**Crystals of four elements, calculated volume per atom and density**

Values of volume per atom and density for 8 crystals of four elements follow. They were calculated with PET-OMat-S in UPET. The formula alone gives the mean atomic mass. It is not a calculated result.

| crystal | volume per atom (Å³) | density (g/cm³) | mean atomic mass (u) |
|---|---|---|---|
| ZrZnCu2Se4 (I-4) | 23.6 | 5.266 | 74.9 |
| TiTaNb2Ru4 (Amm2) | 15.7 | 10.806 | 102.4 |
| AlGa3P2N2 (Cm) | 15.7 | 4.308 | 40.8 |
| TiTaNbN3 (P3m1) | 10.5 | 9.588 | 60.6 |
| ZrHfWMo3 (R3m) | 18.3 | 11.209 | 123.6 |
| Al4Co2NiAg (Pmmm) | 12.9 | 6.301 | 49.0 |
| Ga3In2TlSb6 (Pmm2) | 33.6 | 5.655 | 114.5 |
| CaLiAlP2 (Pmmm) | 23.9 | 1.889 | 27.2 |

The highest density belongs to ZrHfWMo3, at 11.209 g/cm³. The lowest density belongs to CaLiAlP2, at 1.889 g/cm³. A higher mean atomic mass tends to go with a higher density, with some exceptions.

ZrZnCu2Se4 is an exception: its mean atomic mass is higher than that of Al4Co2NiAg (74.9 u against 49.0 u), yet its density is lower (5.266 g/cm³ against 6.301 g/cm³). Despite heavier atoms, ZrZnCu2Se4 is less dense than Al4Co2NiAg. Each atom of ZrZnCu2Se4 takes up 23.6 Å³, each of Al4Co2NiAg 12.9 Å³, and this explains the difference.